# Calculated mean nearest-neighbour distance and maximum atomic spin moment of films with (111) faces

Listed: mean nearest-neighbour distance and maximum atomic spin moment of 9 films with (111) faces. All values were calculated with PBEsol in VASP.

| crystal | crystal structure | film | mean nearest-neighbour distance (Å) | max. spin moment of an atom (μB) |
|---|---|---|---|---|
| Pr(111) | fcc | 5.2 Å | 3.177 | 2.1 |
| Fe(111) | – | 12 Å, Fe at the surface | 2.362 | 2.7 |
| CoAu(111) | – | 8 Å, Au at the surface | 2.403 | 1.6 |
| Co2Rh3(111) | – | 11 Å, Co at the surface | 2.535 | 1.9 |
| FeNi3(111) | Cu3Au type | 4.0 Å | 2.385 | 2.8 |
| Mn2Fe13(111) | – | 12 Å, Mn at the surface | 2.352 | 3.3 |
| Fe7Ru2(111) | – | 7 Å, Ru at the surface | 2.389 | 2.4 |
| ZrTi(111) | – | 10 Å, Ti at the surface | 2.878 | 0.7 |
| Co3Pt2(111) | – | 10 Å, Pt at the surface | 2.435 | 1.8 |

A larger mean nearest-neighbour distance tends to go with a smaller maximum atomic spin moment, though not in every case. Pr(111) and CoAu(111) run against this. Pr(111) has the larger mean nearest-neighbour distance (3.177 Å against 2.403 Å), but its maximum atomic spin moment, 2.1 μB, is larger than the 1.6 μB of CoAu(111). Mean maximum atomic spin moment: 2.8 μB for the 4 crystals that contain iron, 1.6 μB for all others.